Calculated values of effective electron mass and static permittivity for 12 crystals that contain phosphorus follow. Method: PBEsol. Program: VASP 6.6.1.

| crystal | electron mass (mₑ) | static relative permittivity |
|---|---|---|
| Y2VPO8 (I-4m2) | 1.8 | 10 |
| K5PS4Cl2 (Amm2) | 1.4 | 6 |
| CsSbP2O8 (P-3) | 1.0 | 7 |
| AlPO4 (I-4) | 0.6 | 4 |
| VIn2PO8 (Amm2) | 0.5 | 9 |
| B4PN3 (Cm) | 0.4 | 9 |
| Li9P2N (R-3m) | 0.4 | 11 |
| AlGa2AsP2 (P3m1) | 0.4 | 13 |
| Li9PN2 (R-3m) | 0.4 | 13 |
| Au6AsPS6 (R3) | 0.3 | 12 |
| As2PN5 (Cm) | 0.3 | 13 |
| Al3GaAs2P2 (Pm) | 0.2 | 12 |

Mean static permittivity: 12 for the 4 crystals that contain arsenic, 9 for the rest. In most cases, the effective electron mass is smaller where the static permittivity is higher. Y2VPO8 has a higher static permittivity than AlPO4 (10 against 4). Its effective electron mass is nevertheless larger: 1.8 mₑ against 0.6 mₑ.